### Crystals of space group Cm compared by band gap and mean nearest-neighbour distance

Here we compare band gap and mean nearest-neighbour distance for 9 crystals of space group Cm. The values come from calculations with r2SCAN, run in the unnamed code. One column is different. The mean atomic mass comes from the formula, not from the calculations.

```
crystal     band gap (eV)  mean nearest-neighbour distance (Å)  mean atomic mass (u)
HfNbC                 0.0                                 2.21                  94.5
AlIn2BSb4             0.0                                 2.53                  94.3
Ge11Sn3               0.0                                 2.50                  82.5
Ga2In2AsP3            1.1                                 2.43                  67.1
Ga4AsP3               1.8                                 2.37                  55.8
TiNb2WO8              0.0                                 1.92                  45.5
Zr3SnO8               4.4                                 2.00                  43.4
B6SbN5                0.0                                 1.61                  21.4
SiC                   0.0                                 1.75                  20.0
```

Look at mean nearest-neighbour distance and mean atomic mass side by side. A larger mean nearest-neighbour distance usually comes with a higher mean atomic mass. Ge11Sn3 goes against this. Its mean nearest-neighbour distance is larger than that of HfNbC, 2.50 Å against 2.21 Å. Yet its mean atomic mass is lower: 82.5 u against 94.5 u.

These results say nothing about whether the crystals can all be made. Some are known only on paper.